Crystals that contain germanium compared by formation energy, bulk modulus and elastic constant C33

Below you will find 9 crystals that contain germanium, each with its formation energy, bulk modulus and elastic constant C33. These numbers were calculated, not measured: the method is PET-OMat-S, and the program is UPET 0.3.1.

```
crystal    structure  formation energy (eV/atom)  bulk modulus (GPa)  C33 (GPa)
GeSn2C         P-4m2                       0.601                65.8      91.49
Si2Ge3Sn5        R3m                       0.140                44.3      92.30
Pd4SiGe       P4/mmm                      -0.543               140.2     162.99
Fe3Ge2Pb      P6/mmm                       0.044               111.3     260.28
Nb2Ge      CdI2 type                      -0.005               151.5     265.79
Ge7C5             R3                       0.539               121.5     336.53
ZrGeN2        P4/mmm                      -0.568               179.1     346.19
GeSn2N4          R3m                       0.172               167.4     383.13
WGeC2           P3m1                       0.608               185.8     392.99
```

Of all the crystals in the table, WGeC2 has the highest elastic constant C33, 392.99 GPa, and GeSn2C has the lowest, 91.49 GPa. There is a tendency here: a higher bulk modulus usually goes along with a higher elastic constant C33. Here is one case that does not fit: the bulk modulus is 65.8 GPa for GeSn2C and 44.3 GPa for Si2Ge3Sn5, while the elastic constant C33 is 91.49 GPa for GeSn2C and 92.30 GPa for Si2Ge3Sn5, so GeSn2C has the lower elastic constant C33 of the two.